# Band gaps of crystals that contain gallium

The following table contains band gaps for 15 crystals that contain gallium. The values were calculated with VASP at the B3LYP level. The geometries used here had been relaxed with PBE. Mean atomic masses are obtained from the formulas alone and were not calculated.

\begin{tabular}{lrrr}
\hline
crystal & structure & mean atomic mass (u) & band gap (eV) \\
\hline
AlGaCu2O4 & P-3m1 & 36.0 & 3.13 \\
Sc2GaInN4 & P3m1 & 41.3 & 2.75 \\
ScGaN2 & Pna2\_1 & 35.7 & 4.91 \\
Al2GaN3 & Cmc2\_1 & 27.6 & 5.09 \\
AlGaIn2As4 & P-42m & 78.3 & 1.17 \\
Ga3InAs4 & P-43m & 78.0 & 0.81 \\
YSc2Ga2InN6 & C2 & 43.1 & 3.23 \\
GaN & wurtzite & 41.9 & 3.36 \\
GaAl3As4 & Pm & 56.3 & 2.25 \\
GaInSbAs & P3m1 & 95.3 & 0.52 \\
AlGaN2O8 & C2 & 21.1 & 6.48 \\
GaIn5P6 & P3m1 & 69.1 & 1.43 \\
Ga4In4Sb4AsP3 & P3m1 & 87.1 & 0.70 \\
GaCuS2 & I-42d & 49.3 & 2.25 \\
AlGa3SbAs2P & Pm & 67.3 & 0.81 \\
\hline
\end{tabular}

- Among the crystals listed, AlGaN2O8 has the largest band gap, at 6.48 eV, and GaInSbAs the smallest, at 0.52 eV.
- Crystals with a higher mean atomic mass tend to have a smaller band gap.
- Against this trend, the band gap of YSc2Ga2InN6 (3.23 eV) is larger than that of Sc2GaInN4 (2.75 eV), even though the mean atomic mass of YSc2Ga2InN6 (43.1 u) is higher than that of Sc2GaInN4 (41.3 u).
- The mean band gap amounts to 4.30 eV among the 6 crystals that contain nitrogen and to 1.45 eV among the rest.